# Distance to the site's neighbours, change in volume per atom and substitution energy: point defects in crystals that contain rhodium

Here are 14 point defects in crystals that contain rhodium. The distance to the site's neighbours, change in volume per atom and substitution energy in each row come from PET-OMAD-S calculations run in UPET.

```
crystal     crystal structure                                                                defect  mean distance to neighbours (Å)  change in volume (%)  substitution energy (eV)
RhTe2                    Pa-3                                            As-doped, cell of 24 atoms                           2.6143                  -1.5                     -0.17
AlRh3                P6_3/mmc                                            Cd-doped, cell of 24 atoms                           2.7247                   1.6                      2.49
Ca3Rh4Sn13              Pm-3n                                            Al-doped, cell of 40 atoms                           3.2709                  -0.5                      0.32
CuRh2Se4               spinel                                            Ti-doped, cell of 28 atoms                           2.5427                  -0.2                     -2.36
Co3RhSi4                   R3  Ir-doped, +1.6% biaxial strain in the (0001) plane, cell of 32 atoms                           2.6150                   0.1                      0.32
Rh3W                 P6_3/mmc                                            Mo-doped, cell of 24 atoms                           2.6961                  -0.1                      0.13
Rh3Sn2S2                 R-3m                                             P-doped, cell of 28 atoms                           2.2797                  -0.3                      0.16
Rh3Pb2S2                 R-3m                                            Cl-doped, cell of 28 atoms                           2.4359                   0.9                      0.45
ScRh3B                  Pm-3m                                            Al-doped, cell of 35 atoms                           2.2381                   3.5                      3.01
Al3Rh2Ir                 Cmmm                                            Cd-doped, cell of 24 atoms                           2.6691                   1.9                      2.18
Rh                        fcc                                            Cu-doped, cell of 27 atoms                           2.6659                  -0.5                      0.34
Rh3IrO8                  C2/m                                            Al-doped, cell of 24 atoms                           1.9083                  -1.5                     -4.92
LiRh2Si2               P4/mbm                                            Ge-doped, cell of 30 atoms                           2.6176                   0.7                      0.65
InRh                CsCl type                                            Ga-doped, cell of 32 atoms                           2.6776                  -1.0                     -0.29
```

Crystals with a larger change in volume per atom mostly have a higher substitution energy too. Mo-doped Rh3W and Cu-doped Rh go against this. Mo-doped Rh3W has the larger change in volume per atom, -0.1 % to -0.5 %, while its substitution energy of 0.13 eV is lower than the 0.34 eV of Cu-doped Rh. The energies are for neutral defects, and the reference for added or removed atoms is the pure elements.